Listed below are the distance to the site's neighbours and change in volume per atom of 10 point defects in crystals that contain antimony, as calculated with rev-vdW-DF2 in VASP 6.6.1.

| crystal | crystal structure | defect | mean distance to neighbours (Å) | change in volume (%) |
|---|---|---|---|---|
| Ge2BiSbTe5 | R3m | 25% Cu | 2.533 | -1.6 |
| Sb2Te3 | R-3m | 16.7% Si | 2.707 | -7.5 |
| YGe2SbTe5 | P3m1 | 5% As | 2.774 | -1.1 |
| Sb2Te2Se | Cm | 25% Si | 2.832 | -5.3 |
| GeSb2S4 | R3m | 6.25% Cl | 2.872 | 1.7 |
| ScGeSbTe4 | R3m | Ga-doped, cell of 28 atoms | 2.932 | -0.7 |
| AlGe2SbTe5 | P3m1 | Bi-doped, cell of 36 atoms | 2.965 | -0.7 |
| Ge2Sb2Te5 | P-3m1 | Ga-doped, cell of 36 atoms | 3.010 | -0.8 |
| GeBi2Sb2Te7 | P3m1 | 25% Pb | 3.243 | 0.2 |
| GeSb2Te4 | R3m | 25% I | 3.335 | 4.3 |

- The largest change in volume per atom in the table belongs to GeSb2Te4 with 25% I, with 4.3 %, and the smallest to Sb2Te3 with 16.7% Si, with -7.5 %.
- In most cases, the crystal with the larger change in volume per atom also has the larger distance to the site's neighbours.
- This does not hold for GeSb2S4 with 6.25% Cl and Ga-doped Ge2Sb2Te5. The change in volume per atom of GeSb2S4 with 6.25% Cl is larger (1.7 % against -0.8 %), but its distance to the site's neighbours of 2.872 Å is smaller than the 3.010 Å of Ga-doped Ge2Sb2Te5.